# Table of Debye temperature, Young's modulus and density for crystals of space group Cm that contain selenium

Using UPET 0.3.1 with PET-MAD-S 1.6+D3(BJ), the Debye temperature, Young's modulus and density were computed for 10 crystals of space group Cm that contain selenium. The table below summarises the results. The mean atomic mass given in the table was not a result of the calculations but followed from the chemical formula.

| crystal | elastic Debye temperature (K) | mean atomic mass (u) | Young's modulus (GPa) | density (g/cm³) |
|---|---|---|---|---|
| Cd2Hg2Te3Se | 130 | 136 | 29.1 | 6.80 |
| Sb2Te2Se | 177 | 116 | 43.9 | 6.17 |
| Zn2BeHg3Se6 | 199 | 101 | 54.5 | 6.83 |
| Mg5PbSe3S3 | 203 | 55 | 31.4 | 3.56 |
| Sb4TeSe5 | 204 | 101 | 52.6 | 5.97 |
| CaCu2SiSeS3 | 260 | 46 | 46.9 | 3.89 |
| Mg3CdSe2S2 | 265 | 51 | 49.2 | 3.42 |
| AlGaSe3 | 275 | 67 | 70.2 | 5.00 |
| ZnCu2SiSeS3 | 339 | 49 | 85.1 | 4.48 |
| BeCu2SiSeS3 | 408 | 42 | 107.0 | 4.15 |

- On the whole, where the Debye temperature was higher, the mean atomic mass was lower.
- Compared with CaCu2SiSeS3, AlGaSe3 had a higher Debye temperature, 275 K against 260 K, and yet a higher mean atomic mass, 67 u against 46 u, contrary to the tendency.
- For the 3 crystals in the table that contain silicon, the Debye temperature averaged 336 K. The remaining crystals averaged 208 K.
- The mean atomic mass of Mg5PbSe3S3 was 55 u and that of Sb4TeSe5 was 101 u, a clear difference, while their Debye temperature was nearly equal at 203 K and 204 K.
- The Debye temperature ranged from 130 K for Cd2Hg2Te3Se to 408 K for BeCu2SiSeS3.